### Density of states near the Fermi level and work function for a set of films that contain nitrogen

We calculated the density of states near the Fermi level and work function of 8 films that contain nitrogen. The method was PBE+rVV10L, and the program was VASP 6.6.1. The results fill the table below. The atom positions and cell shapes come from an earlier relaxation with PBE.

```
crystal	crystal structure	film	DOS within 0.2 eV of the Fermi level (states/eV per atom)	work function (eV)
ZrHf2CN2(001)	I4/mmm	6.9 Å	0.26	2.6
Sc4In2SbN5(10-10)	–	11 Å, Sb at the surface	0.30	3.9
TaMoN2(10-10)	P-3m1	10.0 Å	0.42	4.3
Hf2TiCN2(010)	Imm2	4.5 Å	0.50	2.7
WN(11-20)	WC type	14.3 Å	0.52	4.6
MoN(11-20)	WC type	10.1 Å	0.55	4.4
Ti2N(100)	rutile	19.8 Å	0.74	3.4
HfTiN(100)	Pmn2_1	7.9 Å	0.85	3.3
```

The density of states near the Fermi level ranges from 0.26 states/eV per atom for ZrHf2CN2(001) up to 0.85 states/eV per atom for HfTiN(100). In this set, the density of states near the Fermi level does not track the work function. The two seem unrelated. On average, the density of states near the Fermi level is 0.70 states/eV per atom for the 3 crystals that contain titanium, and 0.41 states/eV per atom for the others.